For 8 crystals of the CsCl type, we calculated the Fermi velocity and density of states near the Fermi level with LAK, using VASP 6.6.1. The results are collected in the table. The structures used here come from an earlier relaxation with r2SCAN, not with the method of the present calculations. The mean atomic mass in the table is not a result of the calculations. It follows directly from the chemical formula.

| crystal | mean Fermi velocity (×10⁵ m/s) | mean atomic mass (u) | DOS within 0.2 eV of the Fermi level (states/eV per atom) |
|---|---|---|---|
| AuSn | 13.049 | 157.8 | 0.412 |
| TiPt | 4.311 | 121.5 | 1.225 |
| ZnAg | 15.186 | 86.6 | 0.234 |
| CaIn | 9.782 | 77.4 | 0.430 |
| ZrCu | 2.744 | 77.4 | 1.461 |
| TiMo | 4.345 | 71.9 | 1.720 |
| ZnCu | 13.962 | 64.5 | 0.235 |
| MgZn | 13.139 | 44.8 | 0.286 |

As a tendency, a crystal with a higher Fermi velocity has a lower density of states near the Fermi level. TiMo and TiPt go against this tendency. The Fermi velocity is 4.345 ×10⁵ m/s for TiMo and 4.311 ×10⁵ m/s for TiPt, so it is higher for TiMo, but the density of states near the Fermi level of TiMo is higher: 1.720 states/eV per atom compared with 1.225 states/eV per atom. Averaged over the 3 crystals that contain zinc, the density of states near the Fermi level comes to 0.252 states/eV per atom. The other crystals average 1.050 states/eV per atom. The density of states near the Fermi level ranges from 0.234 states/eV per atom for ZnAg to 1.720 states/eV per atom for TiMo.